### Computed maximum zone-centre phonon frequency without LO shift and volume per atom for crystals of space group C2

The table lists the maximum zone-centre phonon frequency without LO shift and volume per atom of 7 crystals of space group C2, which we calculate with SevenNet-0 in SevenNet.

| crystal | max. phonon at Γ, no LO shift (cm⁻¹) | volume per atom (Å³) |
|---|---|---|
| HfSi3Ge2N8 | 914.1 | 11.2 |
| Zn5Te2S3 | 246.0 | 23.7 |
| HfCdSi2O7 | 1005.2 | 12.6 |
| Ga2In4As5P | 299.2 | 27.0 |
| LuScSi2O7 | 1070.3 | 12.2 |
| Si3Sn3N8 | 873.0 | 12.5 |
| Al2CdTe2Se2 | 340.8 | 29.7 |

In most cases, the crystal with the higher maximum zone-centre phonon frequency without LO shift has the smaller volume per atom. The tendency does not hold for Al2CdTe2Se2 and Zn5Te2S3. With a maximum zone-centre phonon frequency without LO shift of 340.8 cm⁻¹, Al2CdTe2Se2 exceeds Zn5Te2S3 (246.0 cm⁻¹) in this respect, but its volume per atom of 29.7 Å³ is larger than that of Zn5Te2S3, which is 23.7 Å³. With 1070.3 cm⁻¹, LuScSi2O7 tops the table in maximum zone-centre phonon frequency without LO shift, and Zn5Te2S3 comes last with 246.0 cm⁻¹. The 4 crystals that contain silicon have a mean maximum zone-centre phonon frequency without LO shift of 965.6 cm⁻¹, and the others one of 295.3 cm⁻¹.